**Young's modulus and degree of spin polarisation near the Fermi level for crystals with the Heusler structure**

We calculated the Young's modulus and degree of spin polarisation near the Fermi level of 15 crystals with the Heusler structure with PBEsol, using the unnamed code. The values are collected below.

```json
[
  {"crystal": "MnGaCo2", "Young's modulus (GPa)": 250.4, "degree of spin polarisation (%)": 76.4},
  {"crystal": "MnNi2Sn", "Young's modulus (GPa)": 110.9, "degree of spin polarisation (%)": 27.7},
  {"crystal": "TmInFe2", "Young's modulus (GPa)": 96.9, "degree of spin polarisation (%)": 74.7},
  {"crystal": "CrGaCo2", "Young's modulus (GPa)": 224.5, "degree of spin polarisation (%)": 94.8},
  {"crystal": "ErYCu2", "Young's modulus (GPa)": 95.0, "degree of spin polarisation (%)": 61.8},
  {"crystal": "CoRu2Sn", "Young's modulus (GPa)": 199.5, "degree of spin polarisation (%)": 25.3},
  {"crystal": "VMn2Si", "Young's modulus (GPa)": 356.9, "degree of spin polarisation (%)": 31.4},
  {"crystal": "VRuGe2", "Young's modulus (GPa)": 91.8, "degree of spin polarisation (%)": 6.2},
  {"crystal": "FeRu2Sn", "Young's modulus (GPa)": 253.3, "degree of spin polarisation (%)": 56.8},
  {"crystal": "TmInAu2", "Young's modulus (GPa)": 61.9, "degree of spin polarisation (%)": 82.4},
  {"crystal": "InFeCo2", "Young's modulus (GPa)": 186.1, "degree of spin polarisation (%)": 22.2},
  {"crystal": "TmInAg2", "Young's modulus (GPa)": 56.3, "degree of spin polarisation (%)": 82.2},
  {"crystal": "MnCo2Si", "Young's modulus (GPa)": 309.9, "degree of spin polarisation (%)": 98.0},
  {"crystal": "GaFeCo2", "Young's modulus (GPa)": 257.1, "degree of spin polarisation (%)": 51.6},
  {"crystal": "AlFeCo2", "Young's modulus (GPa)": 279.9, "degree of spin polarisation (%)": 54.8}
]
```

In this set, the degree of spin polarisation near the Fermi level does not follow the Young's modulus in any clear way. The 3 crystals that contain ruthenium have a mean degree of spin polarisation near the Fermi level of 29.4 %, the others one of 63.2 %. At the two ends of the degree of spin polarisation near the Fermi level range are MnCo2Si, with 98.0 %, and VRuGe2, with 6.2 %. The series AlFeCo2 54.8 %, GaFeCo2 51.6 %, InFeCo2 22.2 % shows the degree of spin polarisation near the Fermi level decreasing with each heavier element of the group.